The minimum direct gap, formation energy and mean nearest-neighbour distance of 8 crystals that contain oxygen are collected here. Each value is the result of a calculation with PBE+D4 in VASP.

\begin{tabular}{lrrr}
\hline
crystal & minimum direct gap (eV) & formation energy (eV/atom) & mean nearest-neighbour distance (Å) \\
\hline
AgAuO (Cmme) & 0.6 & -0.031 & 2.0528 \\
ZnO (wurtzite) & 0.8 & -1.505 & 1.9872 \\
NaAuO (Cmme) & 1.7 & -0.721 & 2.0747 \\
Na6Te2ClO8F (Fm-3m) & 2.8 & -1.619 & 2.0865 \\
BiClO (P4/nmm) & 3.0 & -1.433 & 2.5722 \\
Na6Se2ClO8F (Fm-3m) & 3.8 & -1.624 & 1.9825 \\
MgH2O2 (P-3m1) & 4.4 & -1.814 & 1.1965 \\
Na6S2ClO8F (Fm-3m) & 4.9 & -2.011 & 1.8611 \\
\hline
\end{tabular}

The mean nearest-neighbour distance ranges from 1.1965 Å for MgH2O2 to 2.5722 Å for BiClO. The formation energy mostly follows the mean nearest-neighbour distance. A larger mean nearest-neighbour distance usually comes with a higher formation energy. Na6Te2ClO8F and AgAuO go against this. Although Na6Te2ClO8F has the larger mean nearest-neighbour distance of the two (2.0865 Å and 2.0528 Å), its formation energy of -1.619 eV/atom is lower than the -0.031 eV/atom of AgAuO.